Crystals of three elements: calculated Young's modulus, Poisson's ratio, longitudinal speed of sound and transverse speed of sound

The following values of Young's modulus, Poisson's ratio, longitudinal speed of sound and transverse speed of sound for 12 crystals of three elements are calculated, not measured. The calculations used SevenNet-l3i5 as implemented in SevenNet.

```
crystal    structure  Young's modulus (GPa)  Poisson's ratio  longitudinal speed of sound (km/s)  transverse speed of sound (km/s)
Cd6Se5S           R3                  37.80            0.365                                 3.5                              1.63
GdNbSe4         C2/c                  49.31            0.356                                 3.6                              1.72
Sc2ZnAl       P4/mmm                  67.81            0.361                                 5.3                              2.50
Hf2NiRu      Heusler                  82.31            0.423                                 4.1                              1.50
TiTaAl2         Pmmm                  86.18            0.394                                 5.0                              2.09
Fe3Ni3Pt2      P-4m2                 139.08            0.371                                 4.5                              2.02
VAlGe           Fdd2                 145.57            0.332                                 6.2                              3.09
CoPd2Rh         C2/m                 179.54            0.348                                 5.1                              2.48
NbGa2W5        P-4m2                 191.00            0.367                                 4.7                              2.17
CoNi2Pt12       I4/m                 192.54            0.377                                 4.3                              1.93
ScHfN2        P4/nmm                 317.97            0.271                                 6.6                              3.72
TiTaC2        P4/mmm                 466.74            0.233                                 7.5                              4.41
```

On the whole, the longitudinal speed of sound tends to be higher where the Young's modulus is higher. The tendency does not hold for CoNi2Pt12 and Sc2ZnAl. Although CoNi2Pt12 has a higher Young's modulus (192.54 GPa, against 67.81 GPa for Sc2ZnAl), its longitudinal speed of sound of 4.3 km/s is lower than the 5.3 km/s of Sc2ZnAl.